Poisson's ratio and longitudinal speed of sound calculated for crystals of four elements

SevenNet 0.13.0 calculations at the SevenNet-l3i5 level were carried out for 8 crystals of four elements, and the resulting Poisson's ratio and longitudinal speed of sound are tabulated below.

```
crystal,Poisson's ratio,longitudinal speed of sound (km/s)
CdPb5Se2S4 (C2/m),0.302,3.154
In4AsP2N (R3m),0.303,4.318
AlRuBi2O6 (R-3),0.311,4.538
Ti2NbAs2C (P3m1),0.329,5.830
Ti2Ni2SiGe (Pmn2_1),0.333,6.170
ZnGa4CdO8 (F-43m),0.343,6.282
BaCaRu2O6 (P4/mmm),0.347,6.041
FeCoNiSi6 (Imm2),0.419,6.710
```

The Poisson's ratio ranges from 0.302 for CdPb5Se2S4 to 0.419 for FeCoNiSi6. The Poisson's ratio is mostly higher where the longitudinal speed of sound is higher. An exception is formed by Ti2Ni2SiGe and BaCaRu2O6: the longitudinal speed of sound of Ti2Ni2SiGe (6.170 km/s) is higher than that of BaCaRu2O6 (6.041 km/s), yet its Poisson's ratio (0.333) is lower than that of BaCaRu2O6 (0.347). Calculations of this kind do not show whether all of these crystals can be made. Some of them exist only on paper.